### The formation energy, mean nearest-neighbour distance and density of crystals of three elements

What follows is a table of 13 crystals of three elements, each given with its formation energy, mean nearest-neighbour distance and density. None of these figures was measured: they come from calculations with PBEsol, carried out in VASP.

```
crystal,structure,formation energy (eV/atom),mean nearest-neighbour distance (Å),density (g/cm³)
B2PN,Pmn2_1,-0.41,1.673,3.233
CrW2O9,Cmmm,-1.88,1.850,5.461
TiMnO3,R3c,-2.46,1.913,4.819
VCdO3,Pnma,-1.90,1.984,6.704
VSO,Cmmm,-1.57,2.047,4.279
Cu3IrN,Pm-3m,0.46,2.064,11.890
HfTiN,Pmn2_1,-1.41,2.123,9.818
Hf3TiN4,Pm-3m,-1.96,2.218,12.167
Ni2SiGe,Pmn2_1,-0.48,2.295,7.264
Ni2AuSn3,P6_3/mmc,-0.29,2.558,10.105
ScNbRu2,Heusler,-0.51,2.724,9.074
Cs4SeS4,P-43m,-0.74,2.871,3.708
CsCaBr3,P6_3/mmc,-2.10,3.056,3.771
```

Knowing the formation energy of one of these crystals says little about its density.